The table below lists the elastic constant C33, elastic constant C13 and mean nearest-neighbour distance of 10 crystals that contain phosphorus, calculated at the SevenNet-l3i5 level with SevenNet.

| crystal | structure | C33 (GPa) | C13 (GPa) | mean nearest-neighbour distance (Å) |
|---|---|---|---|---|
| In5As2P3 | R3m | 99.8 | 30.83 | 2.5976 |
| In4Sb3P | P-4m2 | 60.5 | 33.75 | 2.7803 |
| Al3In2As3P2 | R3m | 120.7 | 35.56 | 2.4781 |
| Al4GaSb3P2 | R3m | 101.2 | 35.89 | 2.5167 |
| Ga3SbAsP | P3m1 | 102.3 | 36.36 | 2.4575 |
| Al5As3P2 | R3m | 134.5 | 42.31 | 2.4147 |
| Mg3Ag2P2Te | P4/mmm | 86.8 | 44.32 | 2.8038 |
| MgIrP2 | R3m | 103.3 | 78.59 | 2.2753 |
| Nb4BPTe2 | P-3m1 | 245.3 | 132.72 | 2.5183 |
| Ta2CrWP4 | P3m1 | 364.2 | 154.16 | 2.4503 |

Across the table, the elastic constant C33 generally runs opposite to the mean nearest-neighbour distance: where the mean nearest-neighbour distance is larger, the elastic constant C33 is usually lower. For Nb4BPTe2 and Ga3SbAsP the tendency does not hold. With 2.5183 Å, the mean nearest-neighbour distance of Nb4BPTe2 is larger than the 2.4575 Å of Ga3SbAsP, yet its elastic constant C33, 245.3 GPa, is higher than 102.3 GPa.